For 6 crystals of space group P-3m1 that contain oxygen, the band gaps were calculated with RPBE using SIESTA, and the results are given below. The crystal structures were relaxed beforehand with a different method, r2SCAN. Values of mean atomic mass follow from each formula and are not outputs of the calculations.

| crystal | mean atomic mass (u) | band gap (eV) |
|---|---|---|
| ZrHf2O6 | 60.47 | 3.5 |
| Sc2O3 | 27.58 | 3.5 |
| LaYSc2O6 | 41.37 | 3.3 |
| Zr3SnPb2O9 | 63.38 | 2.3 |
| Hf3SnPb2O9 | 80.84 | 2.3 |
| Nb3SnPb2O9 | 63.72 | 0.0 |

For the 3 crystals that contain lead, the mean band gap comes to 1.5 eV. The remaining crystals average 3.4 eV. As a tendency, band gap and mean atomic mass move in opposite directions across these crystals. ZrHf2O6 has a larger band gap than LaYSc2O6 (3.5 eV against 3.3 eV), yet its mean atomic mass is higher: 60.47 u against 41.37 u.